For 19 films with (11-20) faces we calculated the work function, mean nearest-neighbour distance and band gap with PBEsol, using VASP. The results are collected in the table below.

| crystal | crystal structure | film | work function (eV) | mean nearest-neighbour distance (Å) | band gap (eV) |
|---|---|---|---|---|---|
| AgAu2Pd3(11-20) | – | 8 Å, Ag at the surface | 4.7 | 2.70 | 0.000 |
| Ni2Ge(11-20) | P6_3/mmc | 4.0 Å | 4.8 | 2.42 | 0.000 |
| CoAg(11-20) | R-3m | 6.7 Å | 4.4 | 2.47 | 0.000 |
| RuMo(11-20) | WC type | 8.2 Å | 4.2 | 2.57 | 0.000 |
| Si3GeC2(11-20) | P3m1 | 6.5 Å | 4.6 | 1.94 | 0.000 |
| Pb2SeS(11-20) | R-3m | 6.4 Å | 4.4 | 2.89 | 0.000 |
| AgAu2(11-20) | P-3m1 | 7.2 Å | 4.8 | 2.78 | 0.000 |
| InAgSn(11-20) | P3m1 | 6.9 Å | 4.1 | 2.79 | 0.000 |
| NbN(11-20) | WC type | 7.3 Å | 4.1 | 2.13 | 0.000 |
| Na2LiSbO4(11-20) | P-6m2 | 7.2 Å | 4.3 | 1.98 | 0.000 |
| Pt2Te2SeS(11-20) | P3m1 | 5.8 Å | 5.1 | 2.47 | 0.000 |
| MoP(11-20) | WC type | 8.0 Å | 4.6 | 2.40 | 0.000 |
| AlAg(11-20) | R-3m | 5.8 Å | 4.0 | 2.63 | 0.000 |
| NbVN2(11-20) | P-6m2 | 8.6 Å | 4.0 | 2.01 | 0.000 |
| SiC7(11-20) | P3m1 | 6.6 Å | 5.1 | 1.52 | 0.000 |
| Cr2SbTe(11-20) | P-6m2 | 8.0 Å | 4.5 | 2.66 | 0.000 |
| CdAg(11-20) | WC type | 7.5 Å | 4.2 | 2.83 | 0.000 |
| BaGaAg2(11-20) | R-3m | 9.1 Å | 3.4 | 2.83 | 0.000 |
| TaMoC2(11-20) | P-6m2 | 7.4 Å | 4.2 | 2.10 | 0.000 |

For the crystals in the table, the work function and the mean nearest-neighbour distance appear to be unrelated. The largest mean nearest-neighbour distance in the table is that of Pb2SeS(11-20) (2.89 Å), and the smallest is that of SiC7(11-20) (1.52 Å).